### Computed distance to the site's neighbours and change in volume per atom for point defects in crystals that contain selenium

The table lists the distance to the site's neighbours and change in volume per atom of 8 point defects in crystals that contain selenium, calculated with PET-OMat-S+D3(BJ) in UPET.

```
crystal	crystal structure	defect	mean distance to neighbours (Å)	change in volume (%)
CdSe	rock salt	Br-doped, cell of 32 atoms	2.9409	0.76
GaInSe2	P3m1	25% P	2.3489	-4.00
W4SeS7	Cm	Cl-doped, cell of 24 atoms	2.4902	0.23
BiSb3Te4Se2	P1	Br-doped, cell of 30 atoms	3.0703	1.85
WMoSe2S2	P3m1	P-doped, −1.5% biaxial strain in the (0001) plane, cell of 24 atoms	2.4304	-0.36
Ga2TeSe	P-6m2	Zn-doped, cell of 32 atoms	2.5643	-0.62
Sn4Se7S	P3m1	As-doped, cell of 36 atoms	2.7244	-2.34
Sn2Se3S	P2/m	Br-doped, cell of 24 atoms	2.9185	0.39
```

- The change in volume per atom ranges from -4.00 % for GaInSe2 with 25% P to 1.85 % for Br-doped BiSb3Te4Se2.
- Change in volume per atom and distance to the site's neighbours broadly go together in this set, with a larger change in volume per atom usually matched by a larger distance to the site's neighbours.
- The tendency does not hold for Cl-doped W4SeS7 compared with As-doped Sn4Se7S. Although the change in volume per atom of Cl-doped W4SeS7 is larger, 0.23 % as opposed to -2.34 %, its distance to the site's neighbours of 2.4902 Å is smaller than the 2.7244 Å of As-doped Sn4Se7S.